Outward shift of the neighbours, maximum shift of a host atom and defect formation energy across a set of point defects in crystals that contain aluminium

This update covers 7 point defects in crystals that contain aluminium, with the outward shift of the neighbours, maximum shift of a host atom and defect formation energy of each calculated with r2SCAN in VASP 6.6.1.

\begin{tabular}{lrrrrr}
\hline
crystal & crystal structure & defect & mean outward shift of neighbours (Å) & max. shift of a host atom (Å) & defect formation energy (eV) \\
\hline
AlGaIn2P4 & R3m & Ga-on-Al antisite, cell of 32 atoms & 0.0 & 0.006 & 0.492 \\
GaAlP2 & R3m & Al-on-P antisite (next to 3 Ga and 1 P), cell of 28 atoms & 0.1 & 0.160 & 2.177 \\
Al3BAs2P2 & P3m1 & P vacancy (next to 4 Al), cell of 31 atoms & -0.1 & 0.235 & 4.408 \\
Al10WMo & P312 & W-on-Al antisite (site 2 of 5), cell of 36 atoms & 0.0 & 0.043 & 0.958 \\
TiNbAl5Cu & P4/mmm & Al-on-Ti antisite, cell of 32 atoms & 0.0 & 0.062 & 0.622 \\
AlIn2PN2 & Cm & In vacancy (site 3 of 4), cell of 35 atoms & -0.2 & 1.051 & 4.477 \\
AlInAs2 & Cm & As vacancy (site 1 of 6), cell of 23 atoms & -0.1 & 0.793 & 3.852 \\
\hline
\end{tabular}

The In vacancy in AlIn2PN2 comes out on top for defect formation energy with 4.477 eV, while the Ga-on-Al antisite in AlGaIn2P4 sits at the bottom with 0.492 eV. Where the maximum shift of a host atom is larger, the defect formation energy is usually higher too. A case that breaks the pattern is the Al-on-Ti antisite in TiNbAl5Cu next to the W-on-Al antisite in Al10WMo. Its maximum shift of a host atom is larger, 0.062 Å compared with 0.043 Å, and still its defect formation energy is lower, 0.622 eV compared with 0.958 eV.

We treat the defects as neutral, with energies given for exchange of atoms with the pure elements.